This table collects maximum zone-centre phonon frequency without LO shift, minimum optical phonon frequency and density for 18 crystals that contain phosphorus, all obtained from LDA calculations in CP2K.

```
crystal    structure  max. phonon at Γ, no LO shift (cm⁻¹)  min. optical phonon at Γ (cm⁻¹)  density (g/cm³)
PTeI            P3m1                                317.55                            91.15             5.56
Zn2PBr           R3m                                363.14                            48.68             4.49
ScBP2           P3m1                                735.16                          -113.70             3.19
AlAsPN           R3m                                662.42                           121.05             3.80
B5As2P3          R3m                                810.70                           108.97             4.08
GaIn2Sb2P      I-4m2                                295.12                            44.01             5.54
AlBP2           P3m1                                709.48                           127.61             2.68
GaTlAsP         Pmm2                                320.16                            46.95             6.50
InBP2           P3m1                                711.06                            76.89             4.47
ZnSnP2         I-42d                                360.59                            83.02             4.72
In4SbAs2P       P3m1                                307.96                            30.08             5.57
AlSb2P3        I-4m2                                432.97                           -36.76             4.13
Al2CuPSe2      I-4m2                                439.93                            66.44             4.12
Al7AsP6          R3m                                485.33                            51.83             2.62
BP              Fmm2                                989.54                           266.26             2.18
Sn3P4         P6_3/m                                379.24                          -141.18             4.09
Al2GaInP4      P-4m2                                460.28                            67.94             3.57
Al3AsP2        I-4m2                                445.95                           106.21             2.91
```

The extremes of density are 6.50 g/cm³ for GaTlAsP and 2.18 g/cm³ for BP. Sorting by density shows a tendency: a higher density is usually paired with a lower maximum zone-centre phonon frequency without LO shift. The tendency does not hold for B5As2P3 and Al7AsP6. Although B5As2P3 has the higher density, 4.08 g/cm³ against 2.62 g/cm³, its maximum zone-centre phonon frequency without LO shift of 810.70 cm⁻¹ is higher than the 485.33 cm⁻¹ of Al7AsP6. Zn2PBr and InBP2 have nearly the same density (4.49 g/cm³ and 4.47 g/cm³) but clearly different maximum zone-centre phonon frequencies without LO shift (363.14 cm⁻¹ and 711.06 cm⁻¹). The 3 crystals that contain gallium have a mean density of 5.20 g/cm³. The others average 3.91 g/cm³. LDA usually gives volumes slightly smaller than measured, and so densities slightly too high. Convention for the table: an imaginary phonon frequency is reported as a negative number. Its presence means the structure, in this form, is not stable.